Listed below are 15 films with (11-20) faces together with their surface energy and minimum direct gap. These quantities were computed with AM05, and the calculations were run in SIESTA.

| crystal | crystal structure | film | surface energy (J/m²) | minimum direct gap (eV) |
|---|---|---|---|---|
| SbAs(11-20) | R3m | 6.1 Å | 0.50 | 0.5 |
| Hg2TeS(11-20) | R3m | 6.6 Å | 0.21 | 1.2 |
| GaIn2Sb3(11-20) | P3m1 | 4.5 Å | 0.34 | 1.4 |
| HgCdTe2(11-20) | P3m1 | 9.2 Å | 0.19 | 1.5 |
| TiHgN2(11-20) | P3m1 | 5.1 Å | 1.25 | 1.6 |
| ZnHgS2(11-20) | R3m | 7.9 Å | 0.31 | 1.7 |
| CdHgTeSe(11-20) | R3m | 4.5 Å | 0.20 | 1.8 |
| Ca2SbBr(11-20) | P-6m2 | 5.3 Å | 0.31 | 1.8 |
| Cd2SeS(11-20) | R3m | 6.3 Å | 0.37 | 1.8 |
| NaBiSeS(11-20) | R3m | 8.2 Å | 0.43 | 1.8 |
| AlN(11-20) | wurtzite | 4.7 Å | 2.60 | 2.2 |
| AlP(11-20) | wurtzite | 3.9 Å | 0.76 | 2.3 |
| KYS2(11-20) | R-3m | 8.1 Å | 0.67 | 2.4 |
| Zn3Cd2S5(11-20) | R3m | 5.9 Å | 0.44 | 2.5 |
| CsClO3(11-20) | R3m | 12.7 Å | 0.14 | 4.9 |

No evident connection between the surface energy and the minimum direct gap can be discerned in these data. Of all the entries, AlN(11-20) shows the highest surface energy (2.60 J/m²), while CsClO3(11-20) shows the lowest surface energy (0.14 J/m²).